Here we summarize r2SCAN calculations in the unnamed plane-wave code of the net spin moment per atom and mean nearest-neighbour distance for 18 crystals that contain nickel.

```
crystal           structure  net moment per atom (μB)  mean nearest-neighbour distance (Å)
FeNiPt2              P4/mmm                     1.291                                 2.65
NiPd                 P4/mmm                     0.611                                 2.61
Fe3CoNi4Pd4            Pmm2                     1.322                                 2.57
MnNiSb         half-Heusler                     1.351                                 2.55
MnZnNiRh               Pmmm                     1.139                                 2.55
Fe4Ni7Pt5              Cmm2                     1.292                                 2.55
Mn5Ni4Pt             P4/mmm                     2.336                                 2.54
MnNi6Pt              P4/mmm                     1.088                                 2.53
Mn3AlNi4              Im-3m                     1.857                                 2.52
MnFeNi6               Fm-3m                     1.366                                 2.50
MnAlNi2             Heusler                     1.191                                 2.50
Fe7Ni2                P-31m                     2.360                                 2.49
Fe2Co3Ni2Pt            Pmmm                     1.635                                 2.49
Mn3Ga2InNi6           P-3m1                     1.214                                 2.48
Co3Ni3Ir                R3m                     1.205                                 2.47
Mn2FeCo2Ni2Cu          P4mm                     1.823                                 2.45
LiNi8                I4/mmm                     0.595                                 2.43
NiAuF6                  P-3                     0.125                                 1.94
```

The net spin moment per atom is largest for Fe7Ni2, with 2.360 μB, and smallest for NiAuF6, with 0.125 μB. In this table there is no clear relation between the mean nearest-neighbour distance and the net spin moment per atom.